For 8 crystals that contain hydrogen, the effective hole mass and minimum direct gap were calculated with LDA using VASP, and the results are given in the following table. Before these calculations, the structures had been relaxed using HSE06+D3. The mean atomic mass given in the table was not a result of the calculations but followed from the chemical formula.

| crystal | hole mass (mₑ) | minimum direct gap (eV) | mean atomic mass (u) |
|---|---|---|---|
| H15C14SO (P-1) | 2.740 | 0.861 | 7.46 |
| PTeH2C8F3 (P-1) | 1.542 | 1.228 | 20.91 |
| PH2SeC8F3 (P-1) | 2.638 | 1.615 | 17.67 |
| H2SeC4N (P2_1/c) | 3.400 | 2.745 | 17.88 |
| H6C8O (P2_1) | 3.931 | 2.871 | 7.88 |
| H4CSN2 (Pnma) | 1.315 | 3.286 | 9.51 |
| H4SeCN2 (P-42_1m) | 2.149 | 3.415 | 15.38 |
| H4CSN2 (P2_1/c) | 2.753 | 4.193 | 9.51 |

The minimum direct gap ranged from 0.861 eV for H15C14SO to 4.193 eV for H4CSN2 (P2_1/c). No clear relation between the mean atomic mass and the minimum direct gap was apparent in this table. The 4 crystals that contain nitrogen had a mean minimum direct gap of 3.410 eV, compared with 1.644 eV for the others. Calculations of this type could not tell whether each of the crystals was possible to make, and a number of them existed only on paper.